**Table of elastic constant C13 and density for crystals of space group I-42d**

For 15 crystals of space group I-42d, the elastic constant C13 and density were computed with r2SCAN using VASP, and the results are given in the table.

| crystal | C13 (GPa) | density (g/cm³) |
|---|---|---|
| CuPN2 | 181.56 | 5.33 |
| CdSiP2 | 67.21 | 3.96 |
| MgGeP2 | 59.17 | 3.00 |
| InCuSe2 | 52.52 | 5.68 |
| CdSnP2 | 52.26 | 4.77 |
| Cd2SeS | 50.56 | 5.14 |
| CdPbP2 | 45.18 | 5.85 |
| GaAuTe2 | 44.95 | 7.22 |
| MgPbP2 | 44.54 | 4.61 |
| Hg2TeS | 43.04 | 7.63 |
| Ga2GeSe | 41.99 | 5.08 |
| Cd2TeSe | 40.36 | 5.61 |
| CdSnSb2 | 34.09 | 5.63 |
| GeS2 | 25.19 | 3.12 |
| SiSe2 | 23.79 | 3.90 |

Knowing the elastic constant C13 of a crystal in this table gives little indication of its density. The 3 crystals that contain tellurium have a mean density of 6.82 g/cm³, compared with 4.67 g/cm³ for the rest. With almost equal elastic constant C13 values of 44.95 GPa and 44.54 GPa, GaAuTe2 and MgPbP2 nevertheless show distinctly different density values, 7.22 g/cm³ and 4.61 g/cm³.